The table lists the density of states near the Fermi level and density of 9 crystals that contain tellurium, as calculated with rev-vdW-DF2 in VASP.

```
crystal     structure  DOS within 0.2 eV of the Fermi level (states/eV per atom)  density (g/cm³)
TaCrTe4         P-6m2                                                      0.801             7.85
VPtTe2Se2       P-6m2                                                      0.690             7.92
V2TeSeS2         P3m1                                                      0.545             5.20
TaWTe2Se2        P3m1                                                      0.537             9.09
HfPdTe4          P2/m                                                      0.499             7.93
HfTiTe4         P-3m1                                                      0.396             7.27
ReWTe4             Cm                                                      0.371             9.40
TiPtTe2Se2         Pm                                                      0.233             7.60
ScGeSbTe4         R3m                                                      0.120             5.93
```

The highest density of states near the Fermi level in the table is found for TaCrTe4 (0.801 states/eV per atom), the lowest for ScGeSbTe4 (0.120 states/eV per atom). Within this set, the density of states near the Fermi level gives no clear indication of the density. Although the density of states near the Fermi level is almost equal for V2TeSeS2 (0.545 states/eV per atom) and TaWTe2Se2 (0.537 states/eV per atom), the density differs markedly, being 5.20 g/cm³ and 9.09 g/cm³ respectively.